For this part of the report, 7 crystals with the cubic perovskite structure were calculated with AM05 in ABINIT, and their band gaps are given in the table. All crystals had first been relaxed with PBE, and these structures were then used for the calculations. The mean atomic mass in the table was not a result of the calculations but followed directly from the formula of each crystal.

| crystal | mean atomic mass (u) | band gap (eV) |
|---|---|---|
| CsPbF3 | 79.4 | 2.956 |
| CsHgF3 | 78.1 | 0.585 |
| BaTaO3 | 73.3 | 0.000 |
| PbTiO3 | 60.6 | 1.663 |
| HfGeO3 | 59.8 | 1.408 |
| ZrGeO3 | 42.4 | 1.379 |
| TiGeO3 | 33.7 | 1.967 |

At the top end, the band gap of CsPbF3 was 2.956 eV. At the bottom end was BaTaO3, with a band gap of 0.000 eV. Sorting the crystals by mean atomic mass did not bring them into any recognisable order of band gap. For TiGeO3 1.967 eV, ZrGeO3 1.379 eV, HfGeO3 1.408 eV, where one element was exchanged for the one below it in its group, the band gap showed no steady trend. CsPbF3 (79.4 u) and CsHgF3 (78.1 u) were nearly matched in mean atomic mass, but not in band gap, where CsPbF3 had 2.956 eV and CsHgF3 had 0.585 eV.